## Band gap and mean nearest-neighbour distance for a set of crystals that contain oxygen

Values: band gap and mean nearest-neighbour distance of 9 crystals that contain oxygen, obtained from PBE+D3 calculations run in CP2K 2026.2. The mean atomic mass follows directly from the formula.

| crystal | band gap (eV) | mean nearest-neighbour distance (Å) | mean atomic mass (u) |
|---|---|---|---|
| RbLiSO (P3m1) | 0.706 | 2.1291 | 35.12 |
| In2O3 (R-3) | 0.953 | 2.1465 | 55.53 |
| SnO2 (P3_221) | 1.853 | 1.9715 | 50.24 |
| P4S3O3 (C2) | 2.033 | 1.8157 | 26.81 |
| Mg3ZnO4 (Pm-3m) | 2.058 | 2.1349 | 25.29 |
| TeO2 (P4_32_12) | 2.418 | 1.9917 | 53.20 |
| SiGeO4 (Pmmm) | 2.435 | 1.8299 | 27.45 |
| Al2GaInO6 (R3) | 2.875 | 1.9217 | 33.45 |
| GaPO4 (P3_121) | 4.326 | 1.6016 | 27.45 |

- Of all entries, GaPO4 has the largest band gap, at 4.326 eV, while RbLiSO has the smallest, at 0.706 eV.
- In most pairs of crystals, the one with the larger mean nearest-neighbour distance has the smaller band gap.
- Compare Mg3ZnO4 and SnO2: the mean nearest-neighbour distance is 2.1349 Å against 1.9715 Å, so larger for Mg3ZnO4, but the band gap of Mg3ZnO4, 2.058 eV, is larger than the 1.853 eV of SnO2.